The following table gives density of states near the Fermi level and defect formation energy for 9 point defects in crystals that contain carbon. Each value is a calculated one. The method is r2SCAN, and the program is the unnamed code.

```
crystal,crystal structure,defect,DOS within 0.4 eV of the Fermi level (states/eV per atom),defect formation energy (eV)
Si4GeC3,P-4m2,"F interstitial, cell of 33 atoms",0.135,-1.794
Si4GeC,P3m1,"F interstitial, cell of 25 atoms",0.155,-2.974
ScNbC2,R-3m,"Sc-on-Nb antisite, cell of 28 atoms",0.220,1.254
ZrHfCN,P4/mmm,"B interstitial, cell of 33 atoms",0.238,4.748
TaC,P6_3mc,"C interstitial, cell of 37 atoms",0.349,2.076
TaVC2,R-3m,"Ta vacancy, cell of 27 atoms",0.358,4.152
Ti3Nb2CN4,Cm,"N vacancy (site 4 of 4), cell of 29 atoms",0.386,2.643
Ta2WMoC4,Amm2,"Ta vacancy (site 1 of 2), cell of 23 atoms",0.390,4.827
Hf3GaC,Cmcm,"Hf interstitial, cell of 31 atoms",0.474,5.823
```

Crystals with a higher density of states near the Fermi level mostly have a higher defect formation energy as well. An exception is the N vacancy in Ti3Nb2CN4. Its density of states near the Fermi level of 0.386 states/eV per atom is higher than the 0.238 states/eV per atom of the B interstitial in ZrHfCN. Its defect formation energy of 2.643 eV is lower than the 4.748 eV of the B interstitial in ZrHfCN. Of all crystals here, the Hf interstitial in Hf3GaC has the highest density of states near the Fermi level, with 0.474 states/eV per atom. At the other end is the F interstitial in Si4GeC3, with 0.135 states/eV per atom. Only neutral defects are considered. The energies are for atoms exchanged with the pure elements.